I calculated the change in volume per atom and distance to the site's neighbours for 16 point defects in crystals that contain germanium with PET-OMAD-S, using UPET, and put the results in the table below.

<table>
<tr><th>crystal</th><th>crystal structure</th><th>defect</th><th>change in volume (%)</th><th>mean distance to neighbours (Å)</th></tr>
<tr><td>GeO2</td><td>rutile</td><td>12.5% Pb</td><td>6.115</td><td>2.097</td></tr>
<tr><td>Si2Ge3Sn</td><td>P3m1</td><td>Bi-doped, cell of 24 atoms</td><td>3.922</td><td>2.739</td></tr>
<tr><td>ZrTi3Si3Ge</td><td>Pm</td><td>16.7% Sb, +2.4% biaxial strain in the (001) plane</td><td>2.389</td><td>2.765</td></tr>
<tr><td>BeGeAs2</td><td>R3m</td><td>Te-doped, cell of 28 atoms</td><td>2.242</td><td>2.630</td></tr>
<tr><td>Ge</td><td>P6_3/mmc</td><td>In-doped, cell of 36 atoms</td><td>1.374</td><td>2.567</td></tr>
<tr><td>Si2GeC3</td><td>P3m1</td><td>Ga-doped, cell of 24 atoms</td><td>1.269</td><td>2.022</td></tr>
<tr><td>SiGeO4</td><td>P-42_1m</td><td>Ga-doped, cell of 24 atoms</td><td>1.129</td><td>1.935</td></tr>
<tr><td>Ti4Si3Ge</td><td>Cmmm</td><td>6.25% Sc</td><td>0.975</td><td>2.800</td></tr>
<tr><td>Si4Ge3Sn</td><td>P3m1</td><td>6.25% Al</td><td>0.861</td><td>2.433</td></tr>
<tr><td>WSiGe</td><td>I4mm</td><td>11.1% Ta</td><td>0.730</td><td>2.676</td></tr>
<tr><td>Si5Ge3</td><td>Pm</td><td>Ga-doped, cell of 32 atoms</td><td>0.444</td><td>2.393</td></tr>
<tr><td>Ti2Si3Ge</td><td>C2</td><td>5.56% As</td><td>0.434</td><td>2.709</td></tr>
<tr><td>Si2GeC</td><td>P-4m2</td><td>As-doped, cell of 32 atoms</td><td>0.223</td><td>2.336</td></tr>
<tr><td>SiGeC</td><td>C2/m</td><td>8.33% Ga</td><td>0.106</td><td>1.995</td></tr>
<tr><td>Si2Ge</td><td>P3m1</td><td>25% Ga</td><td>0.102</td><td>2.451</td></tr>
<tr><td>SiGe4Sn3</td><td>P-43m</td><td>Ga-doped, cell of 32 atoms</td><td>-1.557</td><td>2.454</td></tr>
</table>

Of all the crystals listed, Ti4Si3Ge with 6.25% Sc has the largest distance to the site's neighbours and Ga-doped SiGeO4 the smallest distance to the site's neighbours: 2.800 Å and 1.935 Å, respectively. As far as this table goes, the change in volume per atom doesn't follow the distance to the site's neighbours in any consistent way. A similar distance to the site's neighbours doesn't mean a similar change in volume per atom here. Bi-doped Si2Ge3Sn and Ti2Si3Ge with 5.56% As have 2.739 Å and 2.709 Å, but 3.922 % and 0.434 %. Split the table by whether the crystals contain titanium: the 3 that do average 2.758 Å in distance to the site's neighbours, the others 2.364 Å.